## Refractive index at 589 nm and band gap in crystals that contain oxygen, computed values

Calculated values only: refractive index at 589 nm and band gap of 12 crystals that contain oxygen, obtained with VASP at the mBJ level. Relaxation of the structures was done separately, with HSE06, before the runs listed here. Mean atomic masses come from the formulas, not from the calculations.

```json
[
  {"crystal": "PbTiO3 (P4mm)", "refractive index at 589 nm": 2.350, "band gap (eV)": 2.6, "mean atomic mass (u)": 61},
  {"crystal": "LaInO3 (cubic perovskite)", "refractive index at 589 nm": 2.283, "band gap (eV)": 1.8, "mean atomic mass (u)": 60},
  {"crystal": "HfGeO3 (cubic perovskite)", "refractive index at 589 nm": 2.667, "band gap (eV)": 2.4, "mean atomic mass (u)": 60},
  {"crystal": "SrSnO3 (I4/mcm)", "refractive index at 589 nm": 1.841, "band gap (eV)": 3.5, "mean atomic mass (u)": 51},
  {"crystal": "GeSnO3 (cubic perovskite)", "refractive index at 589 nm": 2.480, "band gap (eV)": 2.8, "mean atomic mass (u)": 48},
  {"crystal": "TiSnO3 (P4mm)", "refractive index at 589 nm": 2.544, "band gap (eV)": 1.6, "mean atomic mass (u)": 43},
  {"crystal": "LaAlO3 (cubic perovskite)", "refractive index at 589 nm": 2.084, "band gap (eV)": 4.2, "mean atomic mass (u)": 43},
  {"crystal": "ZrGeO3 (cubic perovskite)", "refractive index at 589 nm": 2.757, "band gap (eV)": 2.3, "mean atomic mass (u)": 42},
  {"crystal": "TiGeO3 (cubic perovskite)", "refractive index at 589 nm": 2.900, "band gap (eV)": 2.6, "mean atomic mass (u)": 34},
  {"crystal": "Sc2Ge2O7 (C2/m)", "refractive index at 589 nm": 1.762, "band gap (eV)": 5.8, "mean atomic mass (u)": 32},
  {"crystal": "Mg5ZnO6 (P-6m2)", "refractive index at 589 nm": 1.571, "band gap (eV)": 4.6, "mean atomic mass (u)": 24},
  {"crystal": "MgSiO3 (R-3)", "refractive index at 589 nm": 1.616, "band gap (eV)": 8.2, "mean atomic mass (u)": 20}
]
```

In general, the band gap falls as the refractive index at 589 nm rises, with a few departures. TiGeO3 and LaInO3 go against this: TiGeO3 has the higher refractive index at 589 nm (2.900 against 2.283), yet its band gap is larger, 2.6 eV against 1.8 eV.

The refractive index at 589 nm ranges from 1.571 for Mg5ZnO6 to 2.900 for TiGeO3. Averaged over the 3 crystals that contain titanium, the refractive index at 589 nm is 2.598, against 2.118 for the rest.